**Comparing single layers by work function, mean nearest-neighbour distance and energy above the bulk**

The table below lists the work function, mean nearest-neighbour distance and energy above the bulk of 13 single layers. All values were calculated with rev-vdW-DF2 in VASP.

| crystal | work function (eV) | mean nearest-neighbour distance (Å) | energy above the bulk (J/m²) |
|---|---|---|---|
| CrTe2 | 5.28 | 2.689 | 0.52 |
| HfVTe4 | 5.06 | 2.773 | 0.41 |
| CuO2 | 7.76 | 1.929 | 0.48 |
| TiClO | 5.38 | 2.128 | 0.22 |
| PdWO4 | 6.70 | 1.949 | 0.32 |
| NbWTe4 | 5.15 | 2.749 | 0.44 |
| In2Te3 | 5.57 | 2.947 | 0.43 |
| CoSb2Te4 | 4.24 | 2.837 | 0.39 |
| SiGe2 | 4.52 | 2.706 | 0.75 |
| CoSBr | 5.88 | 2.286 | 0.28 |
| TaWS4 | 6.04 | 2.432 | 0.43 |
| TaTe2 | 5.00 | 2.754 | 0.47 |
| AgF2 | 7.36 | 2.097 | 0.55 |

The work function ranges from 4.24 eV for CoSb2Te4 to 7.76 eV for CuO2. Across most of the table, the crystals with a larger work function are the ones with a smaller mean nearest-neighbour distance.

This does not hold for In2Te3 and SiGe2. Although In2Te3 has the larger work function of the two (5.57 eV against 4.52 eV), its mean nearest-neighbour distance is larger, at 2.947 Å against 2.706 Å. The crystals CrTe2 and TiClO have nearly the same work function, 5.28 eV and 5.38 eV, but clearly different values of the mean nearest-neighbour distance, 2.689 Å and 2.128 Å.